The minimum direct gap and effective hole mass tabulated here were calculated for 17 crystals that contain oxygen. The calculations used PBE and were run in CP2K 2026.2. The crystal structures were relaxed beforehand with r2SCAN, a different method from the one used for the values here.

```json
[
  {"crystal": "TiRuO3", "structure": "R3c", "minimum direct gap (eV)": 0.5, "hole mass (mₑ)": 0.959},
  {"crystal": "TaVO5", "structure": "Pm", "minimum direct gap (eV)": 1.5, "hole mass (mₑ)": 2.015},
  {"crystal": "ZrIn2SnO6", "structure": "R32", "minimum direct gap (eV)": 1.6, "hole mass (mₑ)": 1.722},
  {"crystal": "LuNbO4", "structure": "P-4m2", "minimum direct gap (eV)": 1.9, "hole mass (mₑ)": 1.431},
  {"crystal": "Zr2Pb3O7", "structure": "I4/mmm", "minimum direct gap (eV)": 2.0, "hole mass (mₑ)": 0.518},
  {"crystal": "YNbO4", "structure": "P-4m2", "minimum direct gap (eV)": 2.1, "hole mass (mₑ)": 1.366},
  {"crystal": "Lu2TaNbO8", "structure": "Immm", "minimum direct gap (eV)": 2.3, "hole mass (mₑ)": 3.265},
  {"crystal": "BaCaTi2O6", "structure": "Amm2", "minimum direct gap (eV)": 2.4, "hole mass (mₑ)": 1.227},
  {"crystal": "Ca5ZnO6", "structure": "P-6m2", "minimum direct gap (eV)": 2.6, "hole mass (mₑ)": 3.726},
  {"crystal": "LaMgAlO4", "structure": "I4mm", "minimum direct gap (eV)": 2.7, "hole mass (mₑ)": 1.771},
  {"crystal": "LuTaO4", "structure": "P-4m2", "minimum direct gap (eV)": 2.7, "hole mass (mₑ)": 1.390},
  {"crystal": "LaYMgO4", "structure": "I4mm", "minimum direct gap (eV)": 2.9, "hole mass (mₑ)": 1.677},
  {"crystal": "TaNbAl2O8", "structure": "Pnc2", "minimum direct gap (eV)": 3.1, "hole mass (mₑ)": 1.464},
  {"crystal": "YAlO3", "structure": "cubic perovskite", "minimum direct gap (eV)": 3.5, "hole mass (mₑ)": 0.744},
  {"crystal": "BaCaZr2O6", "structure": "Cmcm", "minimum direct gap (eV)": 3.6, "hole mass (mₑ)": 2.288},
  {"crystal": "TiSi3O8", "structure": "Fmm2", "minimum direct gap (eV)": 4.2, "hole mass (mₑ)": 1.576},
  {"crystal": "ZrSiO4", "structure": "I4_1/amd", "minimum direct gap (eV)": 4.9, "hole mass (mₑ)": 2.307}
]
```

The minimum direct gap and the effective hole mass do not appear to be related in any consistent way here. The 3 crystals that contain calcium have a mean effective hole mass of 2.414 mₑ, against 1.586 mₑ for the rest.

It should be borne in mind that some of these crystals exist only on paper, as calculations such as these cannot establish whether each can be made.